The density, lattice parameter a, density of states near the Fermi level and Fermi velocity of 7 crystals of the WC type were computed at the AM05 level with SIESTA. The table below collects the results.

| crystal | density (g/cm³) | a (Å) | DOS within 0.2 eV of the Fermi level (states/eV per atom) | mean Fermi velocity (×10⁵ m/s) |
|---|---|---|---|---|
| SnS | 5.21 | 3.837 | 0.24 | 6.9 |
| GeS | 4.45 | 3.578 | 0.30 | 7.1 |
| WGe | 13.64 | 3.153 | 0.31 | 4.8 |
| TiAg | 7.83 | 2.813 | 1.31 | 2.7 |
| TiCo | 6.84 | 2.809 | 1.38 | 2.2 |
| TiNi | 6.75 | 2.739 | 1.35 | 2.2 |
| TiZn | 6.28 | 2.696 | 0.59 | 3.6 |

As a tendency, the lattice parameter a was smaller for crystals with a higher density of states near the Fermi level. One exception was TiCo: its density of states near the Fermi level was higher than that of TiZn (1.38 states/eV per atom against 0.59 states/eV per atom), yet its lattice parameter a was larger (2.809 Å against 2.696 Å). Averaged over the 4 crystals that contain titanium, the lattice parameter a was 2.764 Å. For the remaining crystals the mean was 3.523 Å. At 3.837 Å, SnS showed the largest lattice parameter a of the table. TiZn showed the smallest lattice parameter a, at 2.696 Å.